**The electron affinity and mean nearest-neighbour distance of films with (001) faces that contain oxygen**

The following table summarises calculated electron affinity and mean nearest-neighbour distance for 9 films with (001) faces that contain oxygen, obtained with PBE in VASP 6.6.1.

| crystal | crystal structure | film | electron affinity (eV) | mean nearest-neighbour distance (Å) |
|---|---|---|---|---|
| ZrO2(001) | I4_1/amd | 8.1 Å | 2.7 | 2.084 |
| ScAlO3(001) | Pnma | 5.0 Å | 2.8 | 1.893 |
| Na4IrO4(001) | I4/m | 4.8 Å | 2.8 | 2.090 |
| HfO2(001) | – | 8 Å, O at the surface | 3.0 | 1.990 |
| HfTiO4(001) | P2/c | 7.7 Å | 3.8 | 1.948 |
| Hf3Ti2O10(001) | – | 8 Å, Ti at the surface | 4.1 | 1.939 |
| ScGaO3(001) | C2/m | 11.7 Å | 4.1 | 1.893 |
| CrO2(001) | P4_2/mnm | 7.3 Å | 6.4 | 1.783 |
| GeO2(001) | – | 7 Å, Ge at the surface | 6.6 | 1.851 |

- Among all entries, the largest electron affinity is found for GeO2(001) and the smallest electron affinity for ZrO2(001), with values of 6.6 eV and 2.7 eV respectively.
- Sorting the crystals by mean nearest-neighbour distance reveals a general tendency for the electron affinity to be smaller where the mean nearest-neighbour distance is larger.
- Comparing HfTiO4(001) with ScAlO3(001) shows a departure from the tendency: HfTiO4(001) has the larger mean nearest-neighbour distance (1.948 Å versus 1.893 Å) but the larger electron affinity (3.8 eV versus 2.8 eV).